Values of change in volume per atom and distance to the site's neighbours for point defects in crystals that contain antimony

The table lists change in volume per atom and distance to the site's neighbours for 11 point defects in crystals that contain antimony. All values were calculated with PBEsol in VASP 6.6.1.

```
crystal       crystal structure                      defect  change in volume (%)  mean distance to neighbours (Å)
AlGa2Sb3                     Pm  Pb-doped, cell of 24 atoms                  3.45                            2.902
LiZnSb                   P6_3mc                       25% S                 -5.04                            2.799
AlGa3In2Sb6                P3m1  Cd-doped, cell of 36 atoms                 -0.98                            2.740
Zr2CuSb3                  P-4m2                    16.7% Si                 -1.52                            2.723
TaNbSb2                    Imm2                    5.56% Se                 -0.94                            2.678
Al2GaBSb4                  P3m1  Ge-doped, cell of 32 atoms                  0.25                            2.665
ZnSnSb2                   I-42d  Ag-doped, cell of 32 atoms                  0.22                            2.663
Al5SbAs2P2                 Imm2  Sn-doped, cell of 30 atoms                  2.46                            2.598
AlInSbP                    Pmm2  Zn-doped, cell of 32 atoms                 -0.48                            2.496
Al5GaSbAs3P2                 Cm                      10% Zn                 -0.82                            2.483
AlGa2Sb2P                  P3m1  As-doped, cell of 24 atoms                 -2.04                            2.472
```

The change in volume per atom does not follow the distance to the site's neighbours in any clear way here. The mean change in volume per atom is 0.26 % for crystals that contain aluminium. There are 7 of them. The remaining crystals average -1.82 %. Of the crystals in the table, Pb-doped AlGa2Sb3 has the largest change in volume per atom, at 3.45 %. The smallest change in volume per atom belongs to LiZnSb with 25% S, at -5.04 %.